## Crystals that contain cobalt: computed elastic constant C12, elastic constant C13 and maximum zone-centre phonon frequency without LO shift

Each row is one of 11 crystals that contain cobalt. The columns hold the elastic constant C12, elastic constant C13 and maximum zone-centre phonon frequency without LO shift. We calculated them in SevenNet with SevenNet-0.

| crystal | structure | C12 (GPa) | C13 (GPa) | max. phonon at Γ, no LO shift (cm⁻¹) |
|---|---|---|---|---|
| NbCo2Ru | P4/mmm | 205 | 194.1 | 199 |
| Ti2Co5NiW2 | P4/mmm | 226 | 183.8 | 270 |
| NbCo6Mo | P-6m2 | 236 | 176.1 | 255 |
| TiTaNb2Co8 | P3m1 | 180 | 166.5 | 321 |
| Ta4CoRu | P4/mmm | 167 | 157.4 | 172 |
| Co5Cu3 | R-3m | 122 | 110.4 | 264 |
| Cd2Co6CN | P4/mmm | 115 | 110.0 | 659 |
| Co7Ag2Sn2Bi | P3m1 | 136 | 96.6 | 205 |
| Mn2FeCo | P4/mmm | 79 | 94.1 | 253 |
| InCo4Bi | P-6m2 | 205 | 78.8 | 204 |
| Na2CrCoO4 | P-3m1 | 67 | 36.6 | 506 |

NbCo6Mo has the highest elastic constant C12 in the table, at 236 GPa. Na2CrCoO4 has the lowest elastic constant C12, at 67 GPa. In most cases a higher elastic constant C13 goes with a higher elastic constant C12. Take Co5Cu3 and InCo4Bi. The elastic constant C13 of Co5Cu3 is higher, 110.4 GPa against 78.8 GPa. But its elastic constant C12 is lower, 122 GPa against 205 GPa. NbCo2Ru against NbCo6Mo breaks the tendency too. The elastic constant C13 is 194.1 GPa for NbCo2Ru and 176.1 GPa for NbCo6Mo, so NbCo2Ru has the higher elastic constant C13. Even so, NbCo2Ru has the lower elastic constant C12, with 205 GPa against 236 GPa. Among the crystals that contain niobium, 3 in all, the mean elastic constant C12 is 207 GPa. Among the others it is 140 GPa. A calculated crystal is not always a real one. Calculations of this kind do not show whether all of these can be made, and some exist only on paper.